### Densities of states near the Fermi level of crystals that contain molybdenum from calculation

Calculations with r2SCAN in VASP 6.6.1 supplied the densities of states near the Fermi level shown here for 15 crystals that contain molybdenum. Geometries come from an earlier relaxation with PBEsol. Only the formula is needed for the mean atomic mass, so it is not a result of the calculations.

| crystal | structure | DOS within 0.2 eV of the Fermi level (states/eV per atom) | mean atomic mass (u) |
|---|---|---|---|
| ZrMoTe8 | P422 | 0.26 | 120.8 |
| MoB | I4_1/amd | 0.31 | 53.4 |
| TaMoCN | R3m | 0.33 | 75.7 |
| CrMoBiSb3 | Pm | 0.34 | 120.4 |
| NiMoSi2 | P2_1 | 0.35 | 52.7 |
| AlGaMo6 | Pm-3 | 0.42 | 84.1 |
| Nb3CrMoN5 | P3m1 | 0.42 | 49.7 |
| CaMoSO2 | P4/mmm | 0.43 | 40.0 |
| W3Mo4 | R3m | 0.50 | 133.6 |
| Mn3Zn4Mo | P4/mmm | 0.53 | 65.3 |
| NbMoN2 | I4_1/amd | 0.57 | 54.2 |
| CoPdMo2Si2 | R-3m | 0.60 | 68.9 |
| Mo2N | P-31m | 0.60 | 68.6 |
| Mo3B | Cmcm | 0.61 | 74.7 |
| RhMo | WC type | 0.89 | 99.4 |

Between mean atomic mass and density of states near the Fermi level, the table shows no evident link. Close in mean atomic mass, at 75.7 u and 74.7 u, the crystals TaMoCN and Mo3B still differ markedly in density of states near the Fermi level, with 0.33 states/eV per atom and 0.61 states/eV per atom. Among all entries, RhMo shows the highest density of states near the Fermi level (0.89 states/eV per atom) and ZrMoTe8 the lowest (0.26 states/eV per atom).

Calculations of this kind do not show whether all of these crystals can be made. Some exist only on paper.